### The minimum direct gaps of crystals of space group C2/m

The table lists the minimum direct gaps of 8 crystals of space group C2/m, calculated with LDA (VWN) in FLEUR MaX-R8.1. The geometry of each crystal was taken from a previous relaxation with rev-vdW-DF2. The mean atomic mass is not a result of the calculations. It follows directly from the chemical formula.

| crystal | minimum direct gap (eV) | mean atomic mass (u) |
|---|---|---|
| BiI | 0.5 | 168 |
| SnPbI4 | 1.8 | 139 |
| SnPbBr4 | 2.0 | 108 |
| GaI | 1.2 | 98 |
| SnPbCl4 | 2.6 | 78 |
| CdSnCl4 | 3.0 | 62 |
| PdCl2 | 1.0 | 59 |
| ZnGeO2 | 1.3 | 43 |

Sorting the crystals by minimum direct gap leaves the mean atomic mass without any clear order, so the two appear unrelated in this set. If we take only the 4 crystals that contain tin, the mean minimum direct gap is 2.4 eV. The crystals outside this group give a mean of 1.0 eV. Along the series SnPbCl4 2.6 eV, SnPbBr4 2.0 eV, SnPbI4 1.8 eV, where one element moves down its group, the minimum direct gap falls at each step. The minimum direct gap ranges from 0.5 eV for BiI to 3.0 eV for CdSnCl4.